The minimum direct gap and ionisation energy of 14 films with (100) faces are given in the table. All of them were obtained from calculations with HSE06@PBE in GPAW. For the crystal structures, a relaxation with another method, PBEsol, was done first.

```
crystal         crystal structure    film  minimum direct gap (eV)  ionisation energy (eV)
GeO2(100)                P4_2/mnm   4.4 Å                     4.41                    10.0
ZnO(100)                 P4_2/mnm   5.5 Å                     3.23                     7.0
GaInS2(100)                Pmn2_1   9.4 Å                     2.14                     6.3
K2PtH4(100)                I4/mmm   8.5 Å                     3.95                     5.9
Al2GaAs2P(100)               Imm2   7.9 Å                     2.32                     5.7
GeSnO4(100)               P-42_1m   9.2 Å                     3.30                     9.4
Ta2O5(100)                   Pmmn   3.8 Å                     4.91                     7.9
ZrHfO4(100)                  P2_1  10.1 Å                     5.25                     8.2
Ga3SbAs2(100)                  C2  18.5 Å                     1.21                     5.0
HfO2(100)                P4_2/nmc   3.6 Å                     5.69                     7.2
Ga2InN3(100)               Cmc2_1  14.9 Å                     2.29                     6.9
CdHgS2(100)                Pmn2_1   4.2 Å                     2.78                     6.5
Ba2CdAs2(100)              Cmc2_1   9.1 Å                     1.07                     3.8
Al2O3(100)                   C2/m  17.2 Å                     6.42                     8.2
```

The minimum direct gap is largest for Al2O3(100) (6.42 eV) and smallest for Ba2CdAs2(100) (1.07 eV). On the whole, the minimum direct gap goes up with the ionisation energy: where the ionisation energy is higher, the minimum direct gap is mostly larger too. The tendency does not hold for GeSnO4(100) and HfO2(100). Although GeSnO4(100) has a higher ionisation energy (9.4 eV against 7.2 eV), its minimum direct gap (3.30 eV) is smaller than that of HfO2(100) (5.69 eV). A further case is Ga2InN3(100) compared with K2PtH4(100). Its ionisation energy is higher, 6.9 eV rather than 5.9 eV, while its minimum direct gap is smaller, 2.29 eV rather than 3.95 eV. The 3 crystals that contain arsenic have a mean minimum direct gap of 1.53 eV, the others one of 4.03 eV.